**Crystals that contain molybdenum: calculated minimum direct gaps**

The minimum direct gaps shown here for 11 crystals that contain molybdenum were not measured but calculated, with PBEsol as implemented in GPAW 26.7.0. The crystal structures had been relaxed beforehand with r2SCAN+D3(BJ). The mean atomic mass given in the table was not a result of the calculations but followed directly from the chemical formula.

```
crystal,mean atomic mass (u),minimum direct gap (eV)
MoF6 (Pnma),30.0,3.80
CdMoTeO6 (P-42_1m),48.0,3.03
MoS2 (R3m),53.4,1.68
WMoS4 (P-6m2),68.0,1.47
W3MoS8 (P-6m2),75.3,1.44
Mo3TeSeS4 (Cm),69.2,1.41
MoSe2 (P6_3/mmc),84.6,1.37
Mo4Se7S (Cm),80.7,1.32
WMoSe3S (P2_1/m),91.5,1.27
WMo3Se6S2 (Cm),84.1,1.27
MoTeSe (P-3m1),100.8,1.18
```

The minimum direct gap and the mean atomic mass tended to move in opposite directions: where the minimum direct gap was larger, the mean atomic mass was usually lower. A comparison of W3MoS8 and Mo3TeSeS4 gave a contrary result: W3MoS8 had a larger minimum direct gap (1.44 eV, against 1.41 eV for Mo3TeSeS4), but its mean atomic mass was higher (75.3 u, against 69.2 u). A mean minimum direct gap of 1.30 eV was found for the 6 crystals that contain selenium, and one of 2.28 eV for the rest.